The band gap, density and lattice parameter a given below were computed for 6 crystals of space group P6_3/mmc that contain oxygen at the PBE+D3(BJ) level, with VASP used for all runs.

```json
[
  {"crystal": "NiO2", "band gap (eV)": 0.91, "density (g/cm³)": 4.591, "a (Å)": 2.8142},
  {"crystal": "CuO", "band gap (eV)": 0.00, "density (g/cm³)": 5.242, "a (Å)": 3.2050},
  {"crystal": "GaCuO2", "band gap (eV)": 0.87, "density (g/cm³)": 6.147, "a (Å)": 2.9900},
  {"crystal": "NbO2", "band gap (eV)": 0.00, "density (g/cm³)": 5.627, "a (Å)": 2.9617},
  {"crystal": "HgBiO2", "band gap (eV)": 0.00, "density (g/cm³)": 9.323, "a (Å)": 3.6141},
  {"crystal": "WO2", "band gap (eV)": 1.09, "density (g/cm³)": 10.293, "a (Å)": 2.8306}
]
```

Where a crystal has a larger band gap than another, its lattice parameter a is in most cases smaller. Exceptions exist, such as GaCuO2 compared with NbO2. The band gap of GaCuO2 (0.87 eV) is larger than that of NbO2 (0.00 eV), but its lattice parameter a (2.9900 Å) is larger than 2.9617 Å. Of all entries, HgBiO2 has the largest lattice parameter a, at 3.6141 Å, while NiO2 has the smallest lattice parameter a, at 2.8142 Å.